### Computed maximum zone-centre phonon frequency without LO shift and band gap for crystals of space group P3m1

We calculated the maximum zone-centre phonon frequency without LO shift and band gap of 10 crystals of space group P3m1 with PBEsol in Quantum ESPRESSO. The table collects the results. The mean atomic mass follows from the formula and is not a calculated result. Whether every crystal listed can be synthesized is not established by these calculations. Some are known only on paper.

\begin{tabular}{lrrr}
\hline
crystal & max. phonon at Γ, no LO shift (cm⁻¹) & mean atomic mass (u) & band gap (eV) \\
\hline
Cd3HgTeSe3 & 185.86 & 113 & 0.00 \\
TiAlN2 & 672.39 & 26 & 0.00 \\
ScGaSb2 & 251.23 & 90 & 0.40 \\
YAlO3 & 734.13 & 33 & 2.84 \\
ZnCuO2 & 484.62 & 40 & 0.00 \\
MgCd3Se2S2 & 351.59 & 73 & 0.92 \\
Si4Ge2SnC3 & 757.33 & 41 & 0.00 \\
AlSbAs2 & 379.20 & 75 & 0.00 \\
MgZnCd2O4 & 572.90 & 47 & 0.31 \\
ZnBeCdTe3 & 467.11 & 95 & 1.15 \\
\hline
\end{tabular}

The maximum zone-centre phonon frequency without LO shift ranges from 185.86 cm⁻¹ for Cd3HgTeSe3 to 757.33 cm⁻¹ for Si4Ge2SnC3. Where the maximum zone-centre phonon frequency without LO shift is higher, the mean atomic mass is mostly lower. Si4Ge2SnC3 runs against this tendency: its maximum zone-centre phonon frequency without LO shift is higher than that of TiAlN2 (757.33 cm⁻¹ vs. 672.39 cm⁻¹), but its mean atomic mass is higher (41 u vs. 26 u).